Crystals that contain zinc compared by formation energy and volume per atom

These 9 crystals that contain zinc are listed with their formation energy and volume per atom, which we calculated with PBE+D3(BJ) in Quantum ESPRESSO 7.5.

```
crystal     structure  formation energy (eV/atom)  volume per atom (Å³)
ZnCd2I6         P-3m1                      -0.822                  34.2
MgZnI2Br2        Pmm2                      -1.190                  33.3
ZnCd2Br6        P-3m1                      -1.044                  27.8
ZnSnSe2           R3m                      -0.397                  26.8
ZnCd2Cl6        P-3m1                      -1.178                  23.8
ZnCdSeS           R3m                      -0.673                  23.8
Zn2PCl           P3m1                      -0.446                  22.1
Zn3Au      Cu3Au type                      -0.125                  14.6
CaZnF4           Cmmm                      -3.100                  13.9
```

ZnCd2I6 has the largest volume per atom in the table, 34.2 Å³, while CaZnF4 has the smallest, 13.9 Å³. Knowing the volume per atom here tells you little about the formation energy.